Here you'll find 13 zirconium-doped crystals. For each, the substitution energy, change in volume per atom and distance to the site's neighbours were calculated with MACE-MPA-0 in MACE 0.3.16.

```json
[
  {"crystal": "AlInO3", "crystal structure": "Cm", "defect": "Zr-doped, cell of 30 atoms", "substitution energy (eV)": -1.15, "change in volume (%)": 4.91, "mean distance to neighbours (Å)": 2.1558},
  {"crystal": "FeNi3", "crystal structure": "Cu3Au type", "defect": "Zr-doped, cell of 32 atoms", "substitution energy (eV)": -0.53, "change in volume (%)": 2.74, "mean distance to neighbours (Å)": 2.6119},
  {"crystal": "Ti2CN", "crystal structure": "P4/mmm", "defect": "Zr-doped, cell of 32 atoms", "substitution energy (eV)": 0.71, "change in volume (%)": 1.89, "mean distance to neighbours (Å)": 2.2139},
  {"crystal": "Ti2CuS4", "crystal structure": "spinel", "defect": "Zr-doped, cell of 28 atoms", "substitution energy (eV)": -0.50, "change in volume (%)": 1.64, "mean distance to neighbours (Å)": 2.5676},
  {"crystal": "NbB2", "crystal structure": "P6/mmm", "defect": "Zr-doped, cell of 24 atoms", "substitution energy (eV)": -0.92, "change in volume (%)": 1.13, "mean distance to neighbours (Å)": 2.5033},
  {"crystal": "Ti3AlC2", "crystal structure": "P6_3/mmc", "defect": "Zr-doped, cell of 48 atoms", "substitution energy (eV)": 0.49, "change in volume (%)": 1.08, "mean distance to neighbours (Å)": 2.2082},
  {"crystal": "ScTaB4", "crystal structure": "Pmmm", "defect": "Zr-doped, cell of 24 atoms", "substitution energy (eV)": -0.04, "change in volume (%)": 0.89, "mean distance to neighbours (Å)": 2.5012},
  {"crystal": "Hf3C2N", "crystal structure": "I4/mmm", "defect": "Zr-doped, cell of 30 atoms", "substitution energy (eV)": 0.31, "change in volume (%)": 0.42, "mean distance to neighbours (Å)": 2.3249},
  {"crystal": "HfC", "crystal structure": "rock salt", "defect": "Zr-doped, cell of 32 atoms", "substitution energy (eV)": 0.35, "change in volume (%)": 0.32, "mean distance to neighbours (Å)": 2.3439},
  {"crystal": "Sc2Au2GeSn", "crystal structure": "P-4m2", "defect": "Zr-doped, cell of 24 atoms", "substitution energy (eV)": 0.76, "change in volume (%)": 0.21, "mean distance to neighbours (Å)": 2.7524},
  {"crystal": "LaB4C2", "crystal structure": "Amm2", "defect": "Zr-doped, cell of 28 atoms", "substitution energy (eV)": 2.95, "change in volume (%)": -0.40, "mean distance to neighbours (Å)": 3.0008},
  {"crystal": "LaYAl2O6", "crystal structure": "R32", "defect": "Zr-doped, cell of 40 atoms", "substitution energy (eV)": 1.99, "change in volume (%)": -0.56, "mean distance to neighbours (Å)": 2.1825},
  {"crystal": "LaAgPb5", "crystal structure": "P4/mmm", "defect": "Zr-doped, cell of 28 atoms", "substitution energy (eV)": 2.19, "change in volume (%)": -1.49, "mean distance to neighbours (Å)": 3.4419}
]
```

The substitution energy and the change in volume per atom mostly move in opposite directions, so a higher substitution energy usually means a smaller change in volume per atom. Compare Zr-doped Ti2CN with Zr-doped ScTaB4. Although the substitution energy of Zr-doped Ti2CN is higher (0.71 eV against −0.04 eV), its change in volume per atom is larger, at 1.89 % against 0.89 %. The same happens with Zr-doped Ti3AlC2 and Zr-doped Hf3C2N: Zr-doped Ti3AlC2 has the higher substitution energy, 0.49 eV versus 0.31 eV, while its change in volume per atom is larger, 1.08 % versus 0.42 %. On average, the change in volume per atom is −0.82 % for the 3 crystals that contain lanthanum and 1.52 % for the rest. At 4.91 %, the change in volume per atom of Zr-doped AlInO3 is the largest change in volume per atom here. The smallest change in volume per atom is that of Zr-doped LaAgPb5, at −1.49 %. The defect energies are for neutral defects, with atoms taken from or given to the pure elements.